The table below lists the band gaps of 14 crystals that contain rubidium, calculated with LDA in PySCF. The geometries were taken from an earlier relaxation carried out with PBEsol. The mean atomic mass requires no calculation of the crystal, as it is fixed by the chemical formula.

| crystal | band gap (eV) | mean atomic mass (u) |
|---|---|---|
| CsRbBrCl (P4mm) | 4.223 | 83.4 |
| RbAg3Br4 (Pm-3m) | 0.244 | 91.1 |
| Cs3Rb3IBr2Cl3 (Cmm2) | 3.902 | 87.3 |
| Rb2Te (antifluorite) | 1.707 | 99.5 |
| Rb3Bi (Fm-3m) | 0.000 | 116.3 |
| RbAgBr2 (P4/mmm) | 0.617 | 88.3 |
| RbCl (rock salt) | 4.561 | 60.5 |
| Rb3AgBr4 (Pm-3m) | 1.082 | 85.5 |
| RbScS2 (R-3m) | 1.505 | 48.6 |
| Rb2S (antifluorite) | 1.784 | 67.7 |
| RbPbI2Br (Pmmm) | 2.007 | 125.3 |
| Rb2Se (antifluorite) | 1.569 | 83.3 |
| RbI (rock salt) | 3.583 | 106.2 |
| CsRbICl (P4mm) | 3.376 | 95.2 |

The band gap and the mean atomic mass do not appear to be related in any systematic way here. The sequence Rb2S 1.784 eV, Rb2Se 1.569 eV, Rb2Te 1.707 eV replaces one element by the next heavier member of its group. The band gap neither rises nor falls consistently along it.